# Crystals that contain cobalt: net spin moment per atom, density of states near the Fermi level and degree of spin polarisation near the Fermi level

Listed here are 16 crystals that contain cobalt with their net spin moment per atom, density of states near the Fermi level and degree of spin polarisation near the Fermi level, each obtained from an SCAN calculation in VASP. As input, the calculations used structures previously relaxed with PBEsol.

| crystal | structure | net moment per atom (μB) | DOS within 0.2 eV of the Fermi level (states/eV per atom) | degree of spin polarisation (%) |
|---|---|---|---|---|
| CoNiPt2 | I-4m2 | 0.87 | 0.850 | 52 |
| CoPtMo6 | Pm-3 | 0.31 | 0.834 | 15 |
| CoAgMo6 | Pm-3 | 0.29 | 0.808 | 15 |
| MnCo2Ni5 | Cmmm | 1.31 | 0.801 | 62 |
| TaNbCo4 | F-43m | 1.00 | 0.749 | 29 |
| CdCo | WC type | 0.92 | 0.689 | 58 |
| Fe2CoNi | I-4m2 | 1.98 | 0.663 | 60 |
| MnCoSi | P6_3/mmc | 1.12 | 0.605 | 29 |
| VCo2Pt2Ge | P-6m2 | 0.50 | 0.565 | 24 |
| CoCu2Pt | P4mm | 0.51 | 0.520 | 37 |
| CoAg | WC type | 0.88 | 0.461 | 46 |
| Sr2CoWO6 | Fm-3m | 0.30 | 0.446 | 100 |
| FeCoB2 | P2_1/m | 0.28 | 0.430 | 56 |
| MnCoAgGe | F-43m | 1.46 | 0.397 | 34 |
| MgCoO2 | P4/mmm | 0.30 | 0.335 | 73 |
| MgCoAsCl | P3m1 | 0.43 | 0.265 | 19 |

For net spin moment per atom, the range runs from 0.28 μB for FeCoB2 up to 1.98 μB for Fe2CoNi. Here, net spin moment per atom seems unrelated to density of states near the Fermi level.